Crystals that contain molybdenum: net spin moment per atom and effective hole mass

The numbers in this table are calculated, not measured: net spin moment per atom and effective hole mass for 6 crystals that contain molybdenum, from r2SCAN runs in the unnamed plane-wave code.

```
crystal,net moment per atom (μB),hole mass (mₑ)
NiMoO4 (Cmcm),0.333,1.54
InMoO4 (Cmmm),0.167,1.46
Rb3Mo2Cl9 (P6_3/mmc),0.286,3.42
K3MoBr6 (Fm-3m),0.300,2.39
K3MoI6 (Fm-3m),0.300,2.21
K3MoCl6 (Fm-3m),0.300,2.81
```

The effective hole mass runs from 1.46 mₑ for InMoO4 up to 3.42 mₑ for Rb3Mo2Cl9. Knowing the effective hole mass here doesn't tell you much about the net spin moment per atom. The effective hole mass drops steadily down the group: K3MoCl6 2.81 mₑ, K3MoBr6 2.39 mₑ, K3MoI6 2.21 mₑ.